**Formation energy, bulk modulus and transverse speed of sound of crystals of space group Pmm2 that contain palladium**

Listed are 16 crystals of space group Pmm2 that contain palladium with their formation energy, bulk modulus and transverse speed of sound, all computed at the PET-OMat-S level in UPET.

```
crystal       formation energy (eV/atom)  bulk modulus (GPa)  transverse speed of sound (km/s)
Co2NiPd                           0.0658                 175                              2.79
FeCoPd2                           0.0371                 164                              2.15
FeCo6Pd                           0.0340                 157                              3.08
Co3NiPdPt                         0.0000                 153                              2.74
NiPd2Pt                          -0.0241                 185                              2.02
Fe2Ni2PdIr3                      -0.0247                 171                              2.73
Fe2Co2Ni3Pd                      -0.0421                 108                              3.06
Mn2Co2Ni3Pd                      -0.0527                 159                              2.84
FeNi2Pd                          -0.0628                 137                              2.92
MnFeNi5Pd                        -0.0999                 165                              3.09
Fe3NiPdPt                        -0.1098                  97                              2.64
Fe3Ni4Pd2Pt3                     -0.1245                  80                              2.56
CuPdSnBi                         -0.1532                  78                              1.53
Fe2Ni2PdPt3                      -0.1713                 140                              2.43
CuAuPdSn                         -0.2138                 116                              1.27
Zr2PdPtSiGe                      -0.8949                 136                              2.63
```

The bulk modulus mostly follows the formation energy, being higher in crystals whose formation energy is higher. Co3NiPdPt is an exception: its formation energy is higher than that of MnFeNi5Pd (0.0000 eV/atom against -0.0999 eV/atom), yet its bulk modulus is lower (153 GPa against 165 GPa). The same reversal holds for Fe2Co2Ni3Pd relative to Fe2Ni2PdPt3: a higher formation energy (-0.0421 eV/atom against -0.1713 eV/atom) together with a lower bulk modulus (108 GPa against 140 GPa). The highest formation energy belongs to Co2NiPd (0.0658 eV/atom), the lowest formation energy to Zr2PdPtSiGe (-0.8949 eV/atom). Crystals that contain cobalt (6 in the table) average 0.0070 eV/atom in formation energy, the remaining ones -0.1879 eV/atom.